Each row is one of 10 single layers. The columns give the band gap, ionisation energy and electron affinity. These are calculated values (PBEsol, GPAW). Before these calculations, the structures were relaxed with a different method, PBE.

| crystal | band gap (eV) | ionisation energy (eV) | electron affinity (eV) |
|---|---|---|---|
| SbAsN2 | 1.8 | 4.9 | 3.165 |
| Sb2Te3 | 0.7 | 5.0 | 4.290 |
| Cu2ReBr6 | 0.4 | 5.3 | 4.884 |
| Hf2SeS3 | 0.9 | 6.1 | 5.276 |
| CuAuCl2O4 | 0.9 | 6.5 | 5.592 |
| CdSnCl4 | 3.0 | 6.9 | 3.904 |
| LiAlCl4 | 4.5 | 7.6 | 3.101 |
| LiGaCl4 | 3.2 | 7.8 | 4.586 |
| LiScCl4 | 3.1 | 7.9 | 4.818 |
| LiInCl4 | 3.4 | 8.0 | 4.650 |

Crystals with a higher ionisation energy tend to have a larger band gap as well. Compare Cu2ReBr6 (ionisation energy 5.3 eV, band gap 0.4 eV) with SbAsN2 (ionisation energy 4.9 eV, band gap 1.8 eV). Cu2ReBr6 has the higher ionisation energy, yet the smaller band gap. Likewise, LiScCl4 does not follow the trend when set against LiAlCl4. Its ionisation energy is higher (7.9 eV versus 7.6 eV). But its band gap is smaller (3.1 eV versus 4.5 eV). The ionisation energy spans from 4.9 eV for SbAsN2 to 8.0 eV for LiInCl4.